The following table gives the estimated Vickers hardness and transverse speed of sound for 11 crystals that contain phosphorus. Every entry is the result of a PET-OMat-S calculation performed with UPET.

```
crystal        structure  estimated Vickers hardness (GPa)  transverse speed of sound (km/s)
Ga8Sb7P             P3m1                              4.38                              2.36
Al2In3As4P            Cm                              4.74                              2.61
Ga3In3SbAs2P3         Pm                              4.78                              2.55
Al2Ga3Sb3P2           Cm                              5.14                              2.78
Ga3In2As3P2           Cm                              5.26                              2.67
Al2GaAs2P             Cm                              6.30                              3.35
Al8As5P3              Pm                              6.32                              3.64
Al2Ga4As3P3           Pm                              6.52                              3.26
Ga5As2P3              Cm                              6.67                              3.14
Al3GaB2As5P           Cm                              7.55                              3.50
Al4PN3             P-43m                             12.51                              5.32
```

There is a tendency, though not a strict one, for the transverse speed of sound to increase with the estimated Vickers hardness. I note an exception in Ga5As2P3 and Al2GaAs2P. Although Ga5As2P3 has a higher estimated Vickers hardness (6.67 GPa) than Al2GaAs2P (6.30 GPa), its transverse speed of sound of 3.14 km/s is lower than the 3.35 km/s found for Al2GaAs2P.

No crystal in the table exceeds Al4PN3 in transverse speed of sound (5.32 km/s), and none falls below Ga8Sb7P (2.36 km/s). The mean transverse speed of sound is 2.95 km/s for the 8 crystals that contain gallium and 3.86 km/s for all the others.